Calculated band gap and formation energy for crystals of space group Cm

We calculate the band gap and formation energy of 10 crystals of space group Cm with r2SCAN, running GPAW, and collect the results in this table.

| crystal | band gap (eV) | formation energy (eV/atom) |
|---|---|---|
| Ga3In2Sb4As | 0.2 | -0.2677 |
| TaNb3N5 | 0.0 | -1.2585 |
| ZrTa3Nb2N3 | 0.0 | -1.1143 |
| Ta3VB4 | 0.0 | -0.8432 |
| GaIn4Sb3As2 | 0.0 | -0.2819 |
| Y3Sc3AlN7 | 0.7 | -1.8654 |
| Zr7HfC3N5 | 0.0 | -1.6696 |
| Ge11C | 0.0 | 0.2062 |
| Hf5P3CN | 0.0 | -1.2712 |
| Si5Ge3SnC3 | 0.0 | 0.2772 |

We see no clear link between the band gap and the formation energy across this table. For the 5 crystals that contain nitrogen, the formation energy averages -1.4358 eV/atom, compared with -0.1819 eV/atom for the rest.